The table lists Fermi velocity and density of states near the Fermi level for 19 elemental crystals. All values were calculated with rSCAN in Quantum ESPRESSO. Structure relaxation used a different method: r2SCAN.

```
crystal	structure	mean Fermi velocity (×10⁵ m/s)	DOS within 0.2 eV of the Fermi level (states/eV per atom)
La	bcc	3.1	2.608
La	hcp	3.8	1.789
Pt	fcc	4.4	1.774
Pt	R-3m	3.7	1.724
La	fcc	4.2	1.700
Pt	P6_3/mmc	3.6	1.657
Nb	bcc	5.8	1.447
W	fcc	4.8	1.292
Cs	bcc	5.8	1.228
Cs	hcp	5.7	1.205
Cs	fcc	5.9	1.203
Pt	I4/mmm	6.9	1.078
W	bcc	8.4	0.439
Cu	hcp	10.3	0.303
Cu	bcc	11.6	0.289
Ag	hcp	14.4	0.274
Ag	bcc	14.5	0.269
Ag	P6_3/mmc	14.3	0.264
Ag	fcc	14.7	0.257
```

Sorting by Fermi velocity roughly reverses the order by density of states near the Fermi level. The crystals with a higher Fermi velocity mostly show a lower density of states near the Fermi level. Pt (fcc) goes against this trend. Its Fermi velocity is higher than that of Pt (P6_3/mmc), 4.4 ×10⁵ m/s against 3.6 ×10⁵ m/s. Yet its density of states near the Fermi level is higher, 1.774 states/eV per atom against 1.657 states/eV per atom. No crystal here exceeds La (bcc) in density of states near the Fermi level, at 2.608 states/eV per atom. None falls below Ag (fcc), at 0.257 states/eV per atom.